Calculated gap between filled and empty levels and maximum atomic spin moment of point defects in crystals that contain beryllium

I calculated gap between filled and empty levels and maximum atomic spin moment for 10 point defects in crystals that contain beryllium with r2SCAN, using VASP. The results are collected in the table below.

```
crystal    crystal structure                                      defect  gap between filled and empty levels (eV)  max. spin moment of an atom (μB)
Be4Se3S                P-43m                Be vacancy, cell of 63 atoms                                       0.0                              0.26
BeS              zinc blende                  Bi-doped, cell of 54 atoms                                       0.0                              0.31
BeTe             zinc blende                  Ge-doped, cell of 54 atoms                                       0.0                              0.45
BeCd3S4                P-43m                  Bi-doped, cell of 32 atoms                                       0.0                              0.29
Na2Be2O3              P2_1/c                  Hg-doped, cell of 28 atoms                                       0.1                              0.36
MgBe3O4                I-42m                  Cu-doped, cell of 64 atoms                                       0.8                              0.67
BeO                 wurtzite  middle pair of P dopants, cell of 32 atoms                                       1.2                              0.35
BeTeO4                   I-4                Te vacancy, cell of 29 atoms                                       1.8                              0.41
BeF2                  P3_121                                     16.7% O                                       2.2                              0.75
KBe2BO3F2                R32                   N-doped, cell of 36 atoms                                       2.5                              0.58
```

The 3 crystals that contain sulfur have a mean gap between filled and empty levels of 0.0 eV. The others have a mean of 1.2 eV. On the whole, a larger gap between filled and empty levels goes with a larger maximum atomic spin moment in this table. An exception is BeO (middle pair of P dopants): its gap between filled and empty levels (1.2 eV) is larger than that of Ge-doped BeTe (0.0 eV), yet its maximum atomic spin moment (0.35 μB) is smaller than that of Ge-doped BeTe (0.45 μB).